# Computed density and mean nearest-neighbour distance for crystals of space group P-4m2

I calculated the density and mean nearest-neighbour distance of 9 crystals of space group P-4m2 with CHGNet 0.3.0 in the chgnet package, and the table below lists the results. The mean atomic mass is not a result of the calculations. It follows from the formula.

```json
[
  {"crystal": "Zn3Ni3Au2", "mean atomic mass (u)": 95.77, "density (g/cm³)": 11.48, "mean nearest-neighbour distance (Å)": 2.654},
  {"crystal": "Ga2AsP", "mean atomic mass (u)": 61.34, "density (g/cm³)": 4.61, "mean nearest-neighbour distance (Å)": 2.414},
  {"crystal": "NbAlO4", "mean atomic mass (u)": 30.65, "density (g/cm³)": 4.95, "mean nearest-neighbour distance (Å)": 1.918},
  {"crystal": "Ga2PN", "mean atomic mass (u)": 46.11, "density (g/cm³)": 4.78, "mean nearest-neighbour distance (Å)": 2.120},
  {"crystal": "HfVO4", "mean atomic mass (u)": 48.90, "density (g/cm³)": 7.38, "mean nearest-neighbour distance (Å)": 1.960},
  {"crystal": "In2AsP", "mean atomic mass (u)": 83.88, "density (g/cm³)": 4.97, "mean nearest-neighbour distance (Å)": 2.606},
  {"crystal": "LaTaO4", "mean atomic mass (u)": 63.98, "density (g/cm³)": 8.38, "mean nearest-neighbour distance (Å)": 2.181},
  {"crystal": "AlBP2", "mean atomic mass (u)": 24.93, "density (g/cm³)": 2.59, "mean nearest-neighbour distance (Å)": 2.112},
  {"crystal": "Hf3VO8", "mean atomic mass (u)": 59.53, "density (g/cm³)": 8.96, "mean nearest-neighbour distance (Å)": 2.017}
]
```

The mean nearest-neighbour distance runs from 1.918 Å for NbAlO4 up to 2.654 Å for Zn3Ni3Au2. Crystals with a higher mean atomic mass mostly have a larger mean nearest-neighbour distance as well, though not in every case. I note HfVO4 as an exception. Against AlBP2, it has the higher mean atomic mass (48.90 u against 24.93 u), while its mean nearest-neighbour distance is smaller (1.960 Å against 2.112 Å). Hf3VO8 and Ga2PN likewise do not fit. I get a higher mean atomic mass for Hf3VO8 (59.53 u) than for Ga2PN (46.11 u), and still the mean nearest-neighbour distance of Hf3VO8 (2.017 Å) is smaller than that of Ga2PN (2.120 Å).